Calculated lattice parameter c and density of crystals of space group Imma that contain molybdenum

What follows is a table of 7 crystals of space group Imma that contain molybdenum with their lattice parameter c and density, each value calculated with PET-OMat-S in UPET.

| crystal | c (Å) | density (g/cm³) |
|---|---|---|
| PdMoS4 | 10.042 | 4.6 |
| WMoO6 | 7.909 | 5.4 |
| TiMoN | 8.100 | 7.2 |
| NbCrMo | 7.149 | 8.5 |
| TiTaMo | 7.382 | 10.6 |
| WMoN | 8.326 | 13.2 |
| WMo | 8.976 | 14.5 |

The lattice parameter c ranges from 7.149 Å for NbCrMo up to 10.042 Å for PdMoS4. As far as this table goes, the density shows no clear dependence on the lattice parameter c.